**Crystals of space group Pm: calculated shear modulus, formation energy and mean nearest-neighbour distance**

We calculated the shear modulus, formation energy and mean nearest-neighbour distance of 8 crystals of space group Pm using PET-MAD-S 1.6 as implemented in UPET, and the results are collected in the following table. The column of mean atomic masses is derived from the formulas and is not a result of the calculations.

```
crystal,shear modulus (GPa),formation energy (eV/atom),mean atomic mass (u),mean nearest-neighbour distance (Å)
Mg4Ga2Ag2Se7S,17.44,-1.0185,64.8,2.45
TiSi2Ge3N8,75.24,-0.7642,31.0,1.78
NaLaZnCd3P4,30.27,-0.6509,68.8,2.64
Bi4Se3SI4,6.26,-0.5729,134.4,2.87
MgHg3SeS3,14.58,-0.5690,100.2,2.53
ScTaAlAs,62.55,-0.5038,82.0,2.61
K6Au2Si5Ge3,10.82,-0.2260,61.7,2.77
LiAg5Sn2,22.86,-0.0725,98.0,2.92
```

The formation energy is highest for LiAg5Sn2 (-0.0725 eV/atom) and lowest for Mg4Ga2Ag2Se7S (-1.0185 eV/atom). In general, a higher formation energy goes along with a larger mean nearest-neighbour distance in this set. This trend does not hold for every pair, however. Of MgHg3SeS3 and NaLaZnCd3P4, MgHg3SeS3 has the higher formation energy (-0.5690 eV/atom against -0.6509 eV/atom), yet its mean nearest-neighbour distance (2.53 Å) is smaller than that of NaLaZnCd3P4 (2.64 Å). The 3 crystals that contain selenium have a mean formation energy of -0.7201 eV/atom, while the remaining ones average -0.4435 eV/atom.